The volume per atom and effective electron mass of 9 crystals that contain sulfur in this table come from BLYP+D3 calculations in SIESTA.

| crystal | volume per atom (Å³) | electron mass (mₑ) |
|---|---|---|
| Mg3ZnS2O2 (Cmmm) | 14.35 | 0.317 |
| Cd6SeS5 (Cm) | 26.23 | 0.116 |
| Mg3ZnS4 (Cmmm) | 17.98 | 0.260 |
| CdS (P6_3mc) | 25.27 | 0.125 |
| MgS (P6_3mc) | 23.01 | 0.263 |
| Mg2Zn2SeS3 (P3m1) | 22.31 | 0.199 |
| Cd6TeS5 (Cm) | 27.10 | 0.104 |
| ZnS (P6_3mc) | 19.64 | 0.172 |
| Cd12TeSeS10 (P1) | 26.69 | 0.112 |

Crystals with a larger volume per atom mostly have a smaller effective electron mass. Compare MgS and ZnS: the volume per atom is larger for MgS (23.01 Å³, against 19.64 Å³), but the effective electron mass is larger (0.263 mₑ, against 0.172 mₑ).

Averaged over the 4 crystals that contain zinc, the volume per atom is 18.57 Å³. The remaining crystals average 25.66 Å³. Volume per atom ranges from 14.35 Å³ for Mg3ZnS2O2 to 27.10 Å³ for Cd6TeS5.